Calculated maximum shift of a host atom and outward shift of the neighbours of point defects in crystals that contain oxygen

Each row of the table below is one of 9 point defects in crystals that contain oxygen. The columns give the maximum shift of a host atom and outward shift of the neighbours, which we calculated with rigid-ion Morse in LAMMPS.

| crystal | crystal structure | defect | max. shift of a host atom (Å) | mean outward shift of neighbours (Å) |
|---|---|---|---|---|
| Zr2SiGeO8 | I-4 | Ge-on-Zr antisite (site 1 of 2), cell of 24 atoms | 0.21 | -0.045 |
| MgZn5O6 | P31m | Mg-on-Zn antisite (site 2 of 2), cell of 36 atoms | 0.02 | 0.022 |
| SiGe3O8 | C2/m | Ge-on-Si antisite, cell of 48 atoms | 0.04 | 0.041 |
| GeSn3O8 | Immm | Ge-on-Sn antisite (site 2 of 2), cell of 24 atoms | 0.09 | -0.088 |
| SiGeO4 | Cmmm | Ge-on-Si antisite, cell of 48 atoms | 0.05 | 0.040 |
| MgZn2O3 | P31m | Mg-on-Zn antisite (site 2 of 2), cell of 36 atoms | 0.02 | 0.021 |
| SiGeSn2O8 | P2/m | Sn-on-Si antisite, cell of 48 atoms | 0.21 | 0.146 |
| MgZn4O5 | I-4 | Mg-on-Zn antisite, cell of 40 atoms | 0.02 | 0.024 |
| SiGe2SnO8 | Cmm2 | Sn-on-Ge antisite (site 1 of 2), cell of 24 atoms | 0.13 | 0.098 |

The largest outward shift of the neighbours in the table belonged to the Sn-on-Si antisite in SiGeSn2O8, with 0.146 Å, and the smallest to the Ge-on-Sn antisite in GeSn3O8, with -0.088 Å. Sorting the crystals by outward shift of the neighbours did not put the maximum shift of a host atom in any clear order.